Calculated Fermi velocity and lattice parameter a of crystals with the fluorite structure

This section reports the Fermi velocity and lattice parameter a of 9 crystals with the fluorite structure. The values were calculated with Quantum ESPRESSO, using WC. No calculation is involved in the mean atomic mass, which is determined by the formula.

```
crystal	mean Fermi velocity (×10⁵ m/s)	a (Å)	mean atomic mass (u)
IrSi2	8.2	5.6901	83
AlMo2	3.4	5.9107	73
NiSi2	6.7	5.4030	38
CoSi2	7.5	5.3218	38
CoMo2	3.3	5.6778	84
ZnIn2	13.4	6.5099	98
ZnGa2	13.2	5.9751	68
AuSn2	9.5	6.6974	145
RuSi2	5.5	5.6426	52
```

- The mean atomic masses roughly follow the lattice parameters a, with the higher mean atomic masses found mostly among the crystals of larger lattice parameter a.
- This does not hold for ZnGa2 compared with CoMo2. With a larger lattice parameter a, 5.9751 Å versus 5.6778 Å, ZnGa2 nonetheless has a lower mean atomic mass, 68 u versus 84 u.
- Separating the 4 crystals that contain silicon from the others gives mean lattice parameters a of 5.5144 Å and 6.1542 Å, respectively.